**Calculated defect formation energy, maximum shift of a host atom and maximum gap near the Fermi level for point defects in crystals that contain niobium**

This table holds calculated defect formation energy, maximum shift of a host atom and maximum gap near the Fermi level for 15 point defects in crystals that contain niobium. The method was PBEsol, run in VASP.

```
crystal       crystal structure                                             defect  defect formation energy (eV)  max. shift of a host atom (Å)  max. gap near the Fermi level (eV)
K2NbSbO6                   Pmm2          O vacancy (site 5 of 5), cell of 29 atoms                           3.1                          0.229                                 0.3
NbFeSb             half-Heusler                Sb-on-Fe antisite, cell of 24 atoms                           8.0                          0.238                                 0.4
Ta3NbO10                     Pm  Nb-on-Ta antisite (site 3 of 3), cell of 28 atoms                           0.5                          0.027                                 1.7
K2TaNbO6                  Fm-3m                Ta-on-Nb antisite, cell of 40 atoms                          -0.6                          0.004                                 1.8
HfNb2O6                P4_2/mnm                       Nb vacancy, cell of 35 atoms                           2.1                          0.270                                 1.9
Na2TaNbO6                   R-3                Na-on-Nb antisite, cell of 40 atoms                          13.7                          0.359                                 2.0
K3Ta2NbB2O12               Amm2                   B interstitial, cell of 41 atoms                           3.0                          0.689                                 2.0
LuNbO4                     P2/c          O vacancy (4-fold site), cell of 23 atoms                           5.8                          0.102                                 2.1
LiNbZnO4                 P4_122                   O interstitial, cell of 29 atoms                           1.3                          0.761                                 2.3
MgTaNbO6                P-42_1m                Nb-on-Ta antisite, cell of 36 atoms                           0.6                          0.006                                 2.4
LaNbO4                   I4_1/a                  Nb interstitial, cell of 25 atoms                           2.6                          0.326                                 2.4
Y2TaNbO8                     C2          O vacancy (site 3 of 4), cell of 23 atoms                           6.4                          0.241                                 2.7
Li2TaNbO6                    R3  Ta-on-Li antisite (site 1 of 2), cell of 40 atoms                           2.9                          0.161                                 2.8
NbPO5                    P4/nmm         O vacancy (next to 1 Nb), cell of 27 atoms                           5.9                          0.319                                 2.9
YNbO4                      P2/c                   H interstitial, cell of 25 atoms                           1.6                          0.219                                 3.3
```

The largest maximum gap near the Fermi level belongs to the H interstitial in YNbO4, with 3.3 eV. The smallest maximum gap near the Fermi level belongs to the O vacancy in K2NbSbO6, with 0.3 eV. Knowing the maximum gap near the Fermi level of a crystal here does not help to guess its maximum shift of a host atom. Take the averages. The 3 crystals that contain potassium come to 1.4 eV in maximum gap near the Fermi level, and the rest to 2.2 eV. The defect energies are for neutral defects. Atoms added or removed come from, or go to, the pure elements.